Calculated volume per atom, minimum direct gap and density of crystals of three elements

Below are the volume per atom, minimum direct gap and density of 9 crystals of three elements. All values come from r2SCAN calculations run in VASP 6.6.1.

| crystal | volume per atom (Å³) | minimum direct gap (eV) | density (g/cm³) |
|---|---|---|---|
| MgCd2Se3 (Cmc2_1) | 27.974 | 1.7 | 4.809 |
| BaSi6N8 (Imm2) | 11.973 | 4.2 | 3.864 |
| Al3Ga2As5 (I-4m2) | 22.846 | 1.6 | 4.325 |
| CdSnO3 (R32) | 12.997 | 1.3 | 7.132 |
| CdHgS2 (P3m1) | 25.824 | 0.6 | 6.062 |
| Al2TeS2 (I4_1md) | 25.674 | 3.3 | 3.178 |
| ThSeO (P4/nmm) | 19.221 | 1.2 | 9.417 |
| SrTiO3 (R-3c) | 11.977 | 2.3 | 5.088 |
| Zn5SeS4 (Cm) | 20.141 | 2.4 | 4.404 |

- On the whole, the density goes down as the minimum direct gap goes up: where the minimum direct gap is larger, the density is mostly lower.
- One exception is SrTiO3 compared with Al3Ga2As5: SrTiO3 has the larger minimum direct gap of the two (2.3 eV against 1.6 eV), yet its density is higher (5.088 g/cm³ against 4.325 g/cm³).
- If we take only the 3 crystals that contain cadmium, the mean minimum direct gap is 1.2 eV. For the rest it is 2.5 eV.